Point defects in crystals that contain iridium: change in volume per atom and distance to the site's neighbours

The table below lists the change in volume per atom and distance to the site's neighbours of 10 point defects in crystals that contain iridium, all calculated with MACE-MPA-0 in MACE.

```
crystal,crystal structure,defect,change in volume (%),mean distance to neighbours (Å)
Ir3RuO8,C2/m,12.5% N,-0.061,1.96
IrRu3O8,Cmmm,"Cr-doped, cell of 24 atoms",-0.799,2.00
Ni5Pd2IrSi8,Pm,20% Li,1.261,2.60
LaNiIrAs2,P4/nmm,"Al-doped, cell of 30 atoms",1.143,2.61
NiPtIr2Si4,Pm,6.25% Ga,0.623,2.62
Al2CoIr,P4/mmm,25% Au,4.177,2.63
PdIrSi2,Pmm2,16.7% Ga,1.019,2.73
Ta2NbIr,Heusler,25% Pd,0.117,2.82
Nb3Ir,Pm-3n,"Pt-doped, cell of 32 atoms",0.134,2.91
ThIr2,cubic Laves,"La-doped, cell of 24 atoms",0.144,3.24
```

- The change in volume per atom ranges from −0.799 % for Cr-doped IrRu3O8 up to 4.177 % for Al2CoIr with 25% Au.
- If we sort the crystals by distance to the site's neighbours, the change in volume per atom goes up and down without a clear pattern.
- Ni5Pd2IrSi8 with 20% Li and Al2CoIr with 25% Au have nearly the same distance to the site's neighbours (2.60 Å and 2.63 Å), but clearly different changes in volume per atom (1.261 % and 4.177 %).